The table lists outward shift of the neighbours and maximum shift of a host atom for 18 tin vacancies. All values were calculated with GFN1-xTB in tblite 0.8.0.

```
crystal,crystal structure,defect,mean outward shift of neighbours (Å),max. shift of a host atom (Å)
Si2Sn3,R-3m,"Sn vacancy (site 3 of 3), cell of 29 atoms",-0.876,1.07
Si3Ge3Sn2,Pm,"Sn vacancy (site 1 of 2), cell of 31 atoms",-0.627,0.95
Si3Sn,R3m,"Sn vacancy, cell of 27 atoms",-0.506,0.89
Si5Sn3,Cmm2,"Sn vacancy (next to 3 Si and 1 Sn), cell of 31 atoms",-0.527,0.77
SiSn,R3m,"Sn vacancy (next to 1 Si and 3 Sn), cell of 31 atoms",-0.557,0.72
Si7Sn,Pm,"Sn vacancy, −1% biaxial strain in the (001) plane, cell of 31 atoms",-0.592,0.70
SiGe6Sn5,P31m,"Sn vacancy (site 1 of 2), cell of 35 atoms",-0.400,0.48
Si2Ge3Sn,P3m1,"Sn vacancy, cell of 23 atoms",-0.321,0.48
SiGe7Sn4,P3m1,"Sn vacancy (site 3 of 4), cell of 35 atoms",-0.434,0.47
Si3Ge2Sn,P3m1,"Sn vacancy, cell of 23 atoms",-0.277,0.46
Si3Ge4Sn,Pmm2,"Sn vacancy, cell of 31 atoms",-0.301,0.45
Ge5Sn3,P3m1,"Sn vacancy (site 3 of 3), cell of 31 atoms",-0.401,0.44
Ge2Sn,P3m1,"Sn vacancy (site 1 of 2), cell of 23 atoms",-0.293,0.42
GeSn,P3m1,"Sn vacancy (site 1 of 4), cell of 31 atoms",-0.227,0.32
SiGe7Sn2,Cm,"Sn vacancy (next to 4 Ge), cell of 29 atoms",-0.140,0.30
Ge7Sn,P3m1,"Sn vacancy, +3% biaxial strain in the (0001) plane, cell of 31 atoms",-0.194,0.30
Ge4Sn,Imm2,"Sn vacancy, cell of 29 atoms",-0.242,0.28
Ge11Sn5,Pmm2,"Sn vacancy (site 1 of 3), cell of 31 atoms",-0.186,0.24
```

Where the maximum shift of a host atom is larger, the outward shift of the neighbours is mostly smaller. Compare the Sn vacancy in Si3Sn and the Sn vacancy in Si7Sn. The maximum shift of a host atom is larger for the Sn vacancy in Si3Sn (0.89 Å) than for the Sn vacancy in Si7Sn (0.70 Å). The outward shift of the neighbours is larger for the Sn vacancy in Si3Sn (-0.506 Å) than for the Sn vacancy in Si7Sn (-0.592 Å). The mean maximum shift of a host atom is 0.43 Å for the 13 crystals that contain germanium and 0.83 Å for the rest. The maximum shift of a host atom is largest for the Sn vacancy in Si2Sn3 (1.07 Å) and smallest for the Sn vacancy in Ge11Sn5 (0.24 Å).